## Results for crystals that contain nitrogen, volume per atom, band gap and density

Below, the volume per atom, band gap and density of 8 crystals that contain nitrogen are shown. These values were obtained from rev-vdW-DF2 calculations in CP2K.

| crystal | volume per atom (Å³) | band gap (eV) | density (g/cm³) |
|---|---|---|---|
| AlN (rock salt) | 8.4 | 4.444 | 4.1 |
| Mg2SbN3 (Cmc2_1) | 14.2 | 1.327 | 4.1 |
| Ga2PN (P-6m2) | 18.0 | 0.000 | 4.2 |
| AuCSN (R3m) | 21.1 | 0.916 | 5.0 |
| Ge3N4 (I-43d) | 11.7 | 1.520 | 5.6 |
| TaNbN (Cm) | 13.4 | 0.000 | 11.9 |
| HfWN2 (Cm) | 10.9 | 0.000 | 14.9 |
| HfWN2 (P-3m1) | 10.8 | 0.000 | 15.0 |

On the whole, the band gap is smaller in crystals whose density is higher. The trend is not without exceptions. Ge3N4 is an exception. Its density is higher than that of Ga2PN (5.6 g/cm³ against 4.2 g/cm³). Yet its band gap, 1.520 eV, is larger than that of Ga2PN, 0.000 eV.